A table of work function and density of states near the Fermi level for sheets that contain tantalum

We calculated the work function and density of states near the Fermi level of 9 sheets that contain tantalum with LDA in VASP and list the results below. The calculations rest on structures relaxed earlier with PBE+D3(BJ).

| crystal | form | work function (eV) | DOS within 0.2 eV of the Fermi level (states/eV per atom) |
|---|---|---|---|
| TaS2 | 5 layers | 6.202 | 0.757 |
| TaSnSe4 | 3 layers | 5.592 | 0.418 |
| Hf3TaSe5S3 | 2 layers | 5.371 | 0.289 |
| TaSnS4 | 2 layers | 5.811 | 0.411 |
| TaMoS4 | single layer | 6.185 | 0.486 |
| TaSe2 | single layer | 5.651 | 0.817 |
| HfTaSe4 | 2 layers | 5.111 | 0.386 |
| TaSbSe4 | 3 layers | 5.630 | 0.316 |
| Ta2WS6 | 2 layers | 6.177 | 0.546 |

Ordered by work function, the crystals fall roughly into the same order of density of states near the Fermi level. One departure from this trend concerns TaMoS4 and TaSe2. Although the work function of TaMoS4 is larger (6.185 eV versus 5.651 eV), its density of states near the Fermi level is lower (0.486 states/eV per atom versus 0.817 states/eV per atom). The work function ranges from 5.111 eV for HfTaSe4 to 6.202 eV for TaS2. TaSe2 and TaSbSe4 are almost alike in work function, at 5.651 eV and 5.630 eV, while their values of density of states near the Fermi level, 0.817 states/eV per atom and 0.316 states/eV per atom, are well apart. The 5 crystals that contain selenium have a mean work function of 5.471 eV, the others one of 6.094 eV.